The table lists the defect formation energy, outward shift of the neighbours and maximum shift of a host atom of 9 cobalt vacancies in crystals that contain silicon, calculated with MACE-MPA-0 in MACE 0.3.16.

| crystal | crystal structure | defect | defect formation energy (eV) | mean outward shift of neighbours (Å) | max. shift of a host atom (Å) |
|---|---|---|---|---|---|
| Co4Si3Ge | R3 | Co vacancy (next to 6 Co, 1 Ge and 6 Si), cell of 31 atoms | 1.5 | −0.03 | 0.17 |
| Co2NiSi6 | I4/mmm | Co vacancy, cell of 35 atoms | 2.7 | −0.07 | 0.11 |
| ZrCo2Si2 | I4/mmm | Co vacancy, cell of 24 atoms | 1.7 | −0.18 | 0.18 |
| FeCo2Si | Heusler | Co vacancy, cell of 31 atoms | 1.0 | −0.13 | 0.24 |
| CoNi2Si6 | I4/mmm | Co vacancy, cell of 35 atoms | 2.9 | −0.08 | 0.09 |
| Co3NiSi8 | Pm-3m | Co vacancy, cell of 23 atoms | 3.0 | −0.04 | 0.04 |
| CoSi2 | fluorite | Co vacancy, cell of 23 atoms | 2.8 | −0.03 | 0.03 |
| CrCo3Si4 | R3 | Co vacancy, cell of 31 atoms | 1.7 | −0.03 | 0.12 |
| Co3RuSi4 | R3 | Co vacancy, cell of 31 atoms | 1.5 | −0.04 | 0.12 |

As the defect formation energy increases, the maximum shift of a host atom tends to decrease. The Co vacancy in ZrCo2Si2 has a higher defect formation energy than the Co vacancy in Co3RuSi4 (1.7 eV against 1.5 eV), yet its maximum shift of a host atom is larger, at 0.18 Å against 0.12 Å. Of all entries, the largest maximum shift of a host atom belongs to the Co vacancy in FeCo2Si (0.24 Å) and the smallest maximum shift of a host atom to the Co vacancy in CoSi2 (0.03 Å). A mean maximum shift of a host atom of 0.08 Å applies to the 3 crystals that contain nickel, while the rest average 0.14 Å.